# Table of calculated transverse speed of sound, Poisson's ratio and Young's modulus for crystals that contain carbon

Listed below are the transverse speed of sound, Poisson's ratio and Young's modulus of 15 crystals that contain carbon, as calculated with PET-OMAD-S using UPET.

```
crystal	structure	transverse speed of sound (km/s)	Poisson's ratio	Young's modulus (GPa)
Si4SnC5	R3m	5.8	0.2016	345
Zr3Ti2VC6	C2/m	5.2	0.2242	401
ZrTi3C4	Pm-3m	5.1	0.2414	354
NbVC2	Imma	4.7	0.2698	394
TiNb3C4	Pm-3m	4.6	0.2601	382
YMg2PC	P4mm	3.9	0.2362	125
TaWCN	Cm	3.9	0.2260	567
SiSn3C4	P-43m	3.7	0.2514	220
TiC	zinc blende	3.6	0.3613	137
Ta4NbC5	I4/mmm	3.4	0.2839	391
NbSnC2	P-3m1	3.0	0.3041	160
Hf2SiC	Pmc2_1	2.9	0.2715	261
AlWPC	P3m1	2.5	0.3688	120
SiSnPbC	Pmm2	2.1	0.3166	77
Lu2MgC2	P-3m1	1.9	0.3765	88
```

With 0.3765, Lu2MgC2 has the highest Poisson's ratio of all crystals in the table, whereas the Poisson's ratio of Si4SnC5 is lowest, at 0.2016. The transverse speeds of sound and Poisson's ratios in the table are broadly anticorrelated: crystals with a higher transverse speed of sound mostly show a lower Poisson's ratio. An exception to this trend is TiC: its transverse speed of sound is higher than that of Hf2SiC (3.6 km/s vs 2.9 km/s), yet its Poisson's ratio is higher (0.3613 vs 0.2715).